Calculations with MACE-MPA-0 in MACE provided the bulk modulus, shear modulus and elastic constant C33 for the 15 crystals that contain yttrium in the following table.

| crystal | structure | bulk modulus (GPa) | shear modulus (GPa) | C33 (GPa) |
|---|---|---|---|---|
| Y4P2S3 | P-6m2 | 69.7 | 25.17 | 118.32 |
| Y2Te2O | P-6m2 | 50.1 | 6.22 | 124.11 |
| Lu4Y2O9 | R3 | 158.7 | 52.25 | 197.18 |
| Y2AgAuO4 | P-6m2 | 105.1 | 30.45 | 225.83 |
| YTaCu2Si4 | P4mm | 127.9 | 68.88 | 203.77 |
| YTaSiGeO8 | I-4m2 | 179.2 | 69.84 | 454.62 |
| GdYN2 | P4/mmm | 160.8 | 113.51 | 305.97 |
| YSc2In2N5 | R3m | 168.9 | 105.48 | 339.80 |
| YGa2InO6 | P-3m1 | 161.5 | 69.24 | 235.41 |
| YScAs2 | P4/mmm | 79.0 | 51.22 | 179.66 |
| Y2SnPbO6 | R-3 | 105.4 | 44.41 | 154.27 |
| Y2ZnO4 | R3m | 121.8 | 43.91 | 118.01 |
| LuYO3 | R3c | 146.1 | 70.07 | 194.53 |
| YAlRu3Si | P6_3/mmc | 159.0 | 52.70 | 242.55 |
| YSc4N5 | I4/m | 177.4 | 147.07 | 352.90 |

- For elastic constant C33, the extremes are YTaSiGeO8 with 454.62 GPa and Y2ZnO4 with 118.01 GPa.
- Where the bulk modulus is higher, the elastic constant C33 is in most cases higher too.
- For Y2ZnO4 and YScAs2, the tendency is reversed. Although Y2ZnO4 has the higher bulk modulus (121.8 GPa against 79.0 GPa), its elastic constant C33 of 118.01 GPa is lower than that of YScAs2, 179.66 GPa.
- A mean elastic constant C33 of 332.89 GPa holds for the 3 crystals that contain nitrogen, against 204.02 GPa for all others.